We calculated the substitution energy and gap between filled and empty levels of 6 point defects in crystals that contain hydrogen with rev-vdW-DF2 in VASP, and the table collects the results.

| crystal | crystal structure | defect | substitution energy (eV) | gap between filled and empty levels (eV) |
|---|---|---|---|---|
| LiHO | P4/nmm | Mg-doped, cell of 48 atoms | 1.216 | 0.0 |
| CdH2O2 | P-3m1 | In-doped, +1% biaxial strain in the (0001) plane, cell of 30 atoms | -0.039 | 0.0 |
| Li2CuAgH4O4 | P2 | Mg-doped, cell of 24 atoms | -0.277 | 0.0 |
| MnH2O2 | C2/m | Bi-doped, cell of 30 atoms | 2.075 | 0.1 |
| H6C6Br3N | P2_1/m | S-doped, cell of 32 atoms | 1.288 | 0.4 |
| PbHClO | Pnma | Sb-doped, cell of 32 atoms | 1.913 | 0.5 |

Crystals with a higher substitution energy mostly have a larger gap between filled and empty levels as well. The tendency does not hold for Bi-doped MnH2O2 and S-doped H6C6Br3N. Although Bi-doped MnH2O2 has the higher substitution energy, 2.075 eV compared with 1.288 eV, its gap between filled and empty levels of 0.1 eV is smaller than the 0.4 eV of S-doped H6C6Br3N. All defects here carry no charge. Their energies assume that atoms are exchanged with the pure elements.